The table lists 9 crystals that contain cadmium together with their effective hole mass and mean nearest-neighbour distance. All values were calculated with PBEsol in Quantum ESPRESSO.

| crystal | structure | hole mass (mₑ) | mean nearest-neighbour distance (Å) |
|---|---|---|---|
| Cd4Te3Se | P-43m | 0.121 | 2.72 |
| ZnIn4CdS8 | F-43m | 0.956 | 2.49 |
| BeCdF4 | Cmmm | 1.435 | 1.81 |
| CdP2 | Pna2_1 | 0.535 | 2.29 |
| Ga2CdS4 | spinel | 0.674 | 2.46 |
| CdPb3Se4 | R-3m | 0.209 | 2.96 |
| Mg3CdS4 | P-43m | 0.578 | 2.46 |
| CdN2 | Pna2_1 | 1.125 | 1.68 |
| Zn5Cd2S7 | R3m | 0.522 | 2.34 |

The effective hole mass and the mean nearest-neighbour distance are roughly opposed here. A larger effective hole mass generally comes with a smaller mean nearest-neighbour distance. An example against the trend is ZnIn4CdS8 compared with CdP2. With 0.956 mₑ against 0.535 mₑ, ZnIn4CdS8 has the larger effective hole mass. Its mean nearest-neighbour distance, however, is larger: 2.49 Å against 2.29 Å.